## Crystals of space group P4/mmm: density of states near the Fermi level and lattice parameter a

Here we consider 9 crystals of space group P4/mmm and report their density of states near the Fermi level and lattice parameter a, which were calculated at the vdW-DF level with SIESTA.

| crystal | DOS within 0.2 eV of the Fermi level (states/eV per atom) | a (Å) |
|---|---|---|
| TiNbAl2Ru4 | 0.66 | 4.393 |
| LiMgH2 | 0.23 | 3.819 |
| Mn2Cr2C | 1.21 | 3.767 |
| ZrNbC2 | 0.33 | 3.284 |
| HfNbC2 | 0.32 | 3.263 |
| HfTiN2 | 0.44 | 3.160 |
| NbAl3Ni2 | 0.43 | 2.910 |
| TaAl3Ni2 | 0.41 | 2.900 |
| TaAl | 0.37 | 2.855 |

The highest density of states near the Fermi level in the table belongs to Mn2Cr2C (1.21 states/eV per atom), and the lowest to LiMgH2 (0.23 states/eV per atom). For these crystals, the lattice parameter a and the density of states near the Fermi level appear to vary independently of one another. With lattice parameters a of 3.819 Å and 3.767 Å, LiMgH2 and Mn2Cr2C are almost alike in this respect, but their densities of states near the Fermi level, 0.23 states/eV per atom and 1.21 states/eV per atom, are clearly apart.